**Calculated effective hole mass and minimum direct gap for sheets that contain sulfur**

Calculated effective hole mass and minimum direct gap of 10 sheets that contain sulfur. Method rev-vdW-DF2, program CP2K. Prior structure relaxation: PBE+D3(BJ).

| crystal | form | hole mass (mₑ) | minimum direct gap (eV) |
|---|---|---|---|
| ZrHf2Se4S2 | single layer | 0.2 | 0.6 |
| ZrSeS | single layer | 0.2 | 1.2 |
| ZrHf2Ti2S10 | 2 layers | 0.2 | 0.9 |
| Hf3Se2S4 | 2 layers | 0.2 | 1.0 |
| Hf2TiS6 | single layer | 0.2 | 0.6 |
| WSeS | single layer | 0.5 | 1.8 |
| W2MoSe3S3 | single layer | 0.5 | 1.7 |
| Cu2WSe2S2 | 2 layers | 0.6 | 1.5 |
| WS2 | 4 layers | 0.6 | 1.9 |
| PtS2 | single layer | 1.8 | 1.9 |

On the whole, the larger the minimum direct gap, the larger the effective hole mass. An exception is WSeS: its minimum direct gap is larger than that of Cu2WSe2S2 (1.8 eV against 1.5 eV), yet its effective hole mass is smaller (0.5 mₑ against 0.6 mₑ). Crystals that contain hafnium (4 of them) average 0.8 eV in minimum direct gap, against 1.7 eV for the others.